The table lists the density of states near the Fermi level and Fermi velocity of 13 crystals of two elements, calculated with LDA (VWN) in FLEUR MaX-R8.1. The crystal structures were relaxed beforehand with PBEsol. The mean atomic mass is not a calculated result but follows directly from the formula.

```
crystal    structure  DOS within 0.2 eV of the Fermi level (states/eV per atom)  mean Fermi velocity (×10⁵ m/s)  mean atomic mass (u)
AlCo         WC type                                                      0.721                           4.189                    43
YRh        CsCl type                                                      0.533                           4.842                    96
FePt          P4/mmm                                                      0.686                           4.850                   125
AgSe     zinc blende                                                      0.851                           5.260                    93
CuSe     zinc blende                                                      0.776                           5.471                    71
LaTe       rock salt                                                      0.700                           6.315                   133
ScSe       rock salt                                                      0.592                           6.700                    62
WMo2            Fmmm                                                      0.584                           7.338                   125
W3Mo            R-3m                                                      0.503                           7.873                   162
BiP          WC type                                                      0.481                           8.188                   120
HfN        rock salt                                                      0.305                          10.906                    96
GePb           I-4m2                                                      0.506                          11.721                   140
MgTl       CsCl type                                                      0.389                          12.887                   114
```

As a tendency, the Fermi velocity is lower for the crystals with a higher density of states near the Fermi level. The tendency fails for LaTe and YRh. Although LaTe has the higher density of states near the Fermi level, 0.700 states/eV per atom against 0.533 states/eV per atom, its Fermi velocity of 6.315 ×10⁵ m/s is higher than the 4.842 ×10⁵ m/s of YRh. AgSe shows the highest density of states near the Fermi level in the table, 0.851 states/eV per atom, while HfN shows the lowest, 0.305 states/eV per atom.